## Computed density of states near the Fermi level and Fermi velocity of crystals of two elements

For 9 crystals of two elements, the density of states near the Fermi level and Fermi velocity listed in the table are results of calculations carried out with the unnamed plane-wave code at the r2SCAN level. Before these calculations, all structures were relaxed using PBE. Only the mean atomic mass is independent of the calculations, being determined by the formula alone.

```
crystal	DOS within 0.2 eV of the Fermi level (states/eV per atom)	mean atomic mass (u)	mean Fermi velocity (×10⁵ m/s)
ZnPb (CsCl type)	0.5	136	12.68
Cd2Bi (Fmmm)	0.4	145	10.07
WN (WC type)	0.5	99	7.20
NaTl (Fd-3m)	0.3	114	6.80
Fe3Ge (Cu3Au type)	0.4	60	5.18
MnRu3 (Cmmm)	0.9	90	4.94
Fe2Ni (I4/mmm)	0.7	57	4.26
FeNi (C2/m)	0.8	57	3.43
FeO (rock salt)	0.6	36	3.24
```

The highest Fermi velocity in the set belongs to ZnPb (12.68 ×10⁵ m/s), and the lowest to FeO (3.24 ×10⁵ m/s). Taken together, the entries show the mean atomic mass growing with the Fermi velocity in most cases, so that a higher Fermi velocity mostly goes with a higher mean atomic mass. One pair that goes against it is ZnPb and Cd2Bi. Although ZnPb has the higher Fermi velocity, 12.68 ×10⁵ m/s compared with 10.07 ×10⁵ m/s, its mean atomic mass of 136 u is lower than the 145 u of Cd2Bi. Those 4 crystals in the table that contain iron show a mean Fermi velocity of 4.03 ×10⁵ m/s, the rest one of 8.34 ×10⁵ m/s.